**Data set: effective hole mass and effective electron mass of crystals of space group P3m1**

This data set contains 15 crystals of space group P3m1. For each, GPAW 26.7.0 with GLLB-SC provides the calculated effective hole mass and effective electron mass. All structures use geometries that PBE relaxed beforehand. Calculations of this kind cannot tell whether every crystal here can be made. Some of them exist only on paper.

<table>
<tr><th>crystal</th><th>hole mass (mₑ)</th><th>electron mass (mₑ)</th></tr>
<tr><td>Pb8Te3Se4S</td><td>0.97</td><td>0.42</td></tr>
<tr><td>SiGeSn2C4</td><td>0.38</td><td>0.33</td></tr>
<tr><td>CaBe2CS</td><td>0.55</td><td>0.58</td></tr>
<tr><td>BeCd2TeSe2</td><td>0.30</td><td>0.13</td></tr>
<tr><td>ScAl4BN6</td><td>0.97</td><td>1.63</td></tr>
<tr><td>Al3SbAs2</td><td>0.26</td><td>0.13</td></tr>
<tr><td>Si5SnC6</td><td>0.67</td><td>0.50</td></tr>
<tr><td>MgGeSe2</td><td>0.13</td><td>0.14</td></tr>
<tr><td>HfSi5C6</td><td>0.72</td><td>1.56</td></tr>
<tr><td>Al2GaP3</td><td>0.32</td><td>0.36</td></tr>
<tr><td>Zn2CdHg3S6</td><td>0.29</td><td>0.10</td></tr>
<tr><td>Zn2Be2SeS3</td><td>0.44</td><td>0.27</td></tr>
<tr><td>Si7PbC8</td><td>0.64</td><td>0.46</td></tr>
<tr><td>YScGaN3</td><td>0.64</td><td>0.44</td></tr>
<tr><td>MgHg2SeS2</td><td>0.21</td><td>0.08</td></tr>
</table>

A larger effective electron mass generally goes with a larger effective hole mass in this table. CaBe2CS breaks the pattern relative to Pb8Te3Se4S. Its effective electron mass is larger (0.58 mₑ against 0.42 mₑ), while its effective hole mass is smaller (0.55 mₑ against 0.97 mₑ).